**Comparison of crystals of space group I4/mmm that contain nitrogen by calculated lattice parameter a and Young's modulus**

The table reports lattice parameter a and Young's modulus for 6 crystals of space group I4/mmm that contain nitrogen. These values were not measured but calculated, with PET-OMat-S+D3(BJ) in UPET.

```
crystal   a (Å)  Young's modulus (GPa)
Sc2AlN3    3.10                 394.41
Sc4InN5    3.19                 336.30
Y2Sc3N5    3.30                 333.68
Y2ScAlN4   4.66                 324.88
Sc3In2N5   3.22                 302.51
Hf2N2O     3.97                 104.47
```

The Young's modulus is highest for Sc2AlN3 (394.41 GPa) and lowest for Hf2N2O (104.47 GPa). In most cases, the Young's modulus is lower where the lattice parameter a is larger. Counter to the trend, Y2Sc3N5 shows a Young's modulus of 333.68 GPa, which is higher than the 302.51 GPa found for Sc3In2N5, even though Y2Sc3N5 has the larger lattice parameter a (3.30 Å against 3.22 Å).